Crystals of space group P2_1/m that contain indium and their lattice parameter b, volume per atom and formation energy

This table lists lattice parameter b, volume per atom and formation energy for 7 crystals of space group P2_1/m that contain indium, all calculated with PBEsol in GPAW.

<table>
<tr><th>crystal</th><th>b (Å)</th><th>volume per atom (Å³)</th><th>formation energy (eV/atom)</th></tr>
<tr><td>In6Se7</td><td>4.060</td><td>25.147</td><td>−0.48</td></tr>
<tr><td>ZrHfIn2</td><td>4.092</td><td>22.122</td><td>−0.17</td></tr>
<tr><td>In2CuSn</td><td>4.025</td><td>21.604</td><td>−0.01</td></tr>
<tr><td>InBiS3</td><td>3.872</td><td>24.774</td><td>−0.49</td></tr>
<tr><td>In2BiSb</td><td>4.819</td><td>28.248</td><td>0.00</td></tr>
<tr><td>In2BiSbSe2S2</td><td>4.111</td><td>25.243</td><td>−0.34</td></tr>
<tr><td>In6Te7</td><td>4.346</td><td>29.866</td><td>−0.24</td></tr>
</table>

Roughly speaking, crystals with a larger volume per atom tend to have a larger lattice parameter b too. It doesn't hold for In6Se7 compared with ZrHfIn2. Its volume per atom is larger (25.147 Å³ against 22.122 Å³), yet its lattice parameter b, at 4.060 Å, is smaller than that of ZrHfIn2, at 4.092 Å. In2BiSb has the largest lattice parameter b here, 4.819 Å. At the other end is InBiS3, with 3.872 Å.